**The electron affinity, band gap and ionisation energy of films that contain oxygen**

This table holds calculated electron affinity, band gap and ionisation energy for 15 films that contain oxygen. The method was rSCAN, run in VASP 6.6.1. Before these calculations, the structures had been relaxed with PBE.

```
crystal        crystal structure                     film  electron affinity (eV)  band gap (eV)  ionisation energy (eV)
TiSiO4(010)                 Cmmm                   12.7 Å                    6.68          1.423                     8.1
SiGeO4(100)                 Cmmm                   12.3 Å                    5.34          3.181                     8.5
TaAlO4(110)               I4_1md                    9.2 Å                    4.92          3.494                     8.4
In2Si2O7(110)               C2/m                   15.7 Å                    4.92          2.735                     7.7
ZrHfSeO3(010)                  –  10 Å, Se at the surface                    4.63          2.201                     6.8
SrSnO3(001)                 Pnma                   11.6 Å                    4.61          1.633                     6.2
HfTiO4(100)                I-4m2                    7.8 Å                    3.93          3.312                     7.2
HfO2(010)                 Pca2_1                    5.1 Å                    3.71          3.904                     7.6
ZrHfO4(010)                    –   10 Å, O at the surface                    3.66          3.772                     7.4
ZnBeO2(11-20)               P3m1                    4.5 Å                    3.42          3.099                     6.5
ZrO2(001)                 P2_1/c                   10.6 Å                    3.20          4.318                     7.5
Y2O3(010)                   Pbcn                    8.7 Å                    2.48          3.136                     5.6
BaWO4(001)                I4_1/a                    6.5 Å                    2.30          4.921                     7.2
MgO(10-10)              P6_3/mmc                   15.2 Å                    1.96          3.620                     5.6
LiBO2(110)                 I-42d                    4.5 Å                    0.76          5.802                     6.6
```

- The band gap is largest for LiBO2(110) and smallest for TiSiO4(010). The values are 5.802 eV and 1.423 eV.
- Where the band gap is larger, the electron affinity is mostly smaller.
- SiGeO4(100) is an exception. Its band gap is larger than that of SrSnO3(001), 3.181 eV against 1.633 eV. Yet its electron affinity is larger, 5.34 eV against 4.61 eV.
- TaAlO4(110) and ZnBeO2(11-20) form another exception. TaAlO4(110) has the larger band gap, 3.494 eV against 3.099 eV. Its electron affinity is nonetheless larger, 4.92 eV against 3.42 eV.